Here we look at 11 crystals of three elements. Their volume per atom and maximum zone-centre phonon frequency without LO shift were calculated with PET-OMat-S in UPET 0.3.1 and are given in the table.

| crystal | volume per atom (Å³) | max. phonon at Γ, no LO shift (cm⁻¹) |
|---|---|---|
| La6AlPb (P4/mmm) | 31.93 | 162.6 |
| FeCoSb4 (Fdd2) | 20.45 | 261.7 |
| CaPd2As2 (I4/mmm) | 19.47 | 229.5 |
| Ni2Ag7Sn3 (P3m1) | 18.77 | 225.4 |
| Pd4SnN4 (P-43m) | 14.63 | 425.8 |
| Mg2NCl (R-3m) | 14.32 | 460.4 |
| Al5Cu4Rh3 (Cmm2) | 13.96 | 377.6 |
| HfFe6Si6 (P6/mmm) | 12.27 | 469.1 |
| ScBN2 (P-6m2) | 10.63 | 846.1 |
| HfPbH6 (R-3m) | 9.04 | 1091.1 |
| MnFeB8 (P2/m) | 7.20 | 901.0 |

On the whole, the maximum zone-centre phonon frequency without LO shift goes down as the volume per atom goes up: where the volume per atom is larger, the maximum zone-centre phonon frequency without LO shift tends to be lower. FeCoSb4 and Ni2Ag7Sn3 go against this. Although FeCoSb4 has the larger volume per atom of the two, 20.45 Å³ against 18.77 Å³, its maximum zone-centre phonon frequency without LO shift is higher, 261.7 cm⁻¹ against 225.4 cm⁻¹.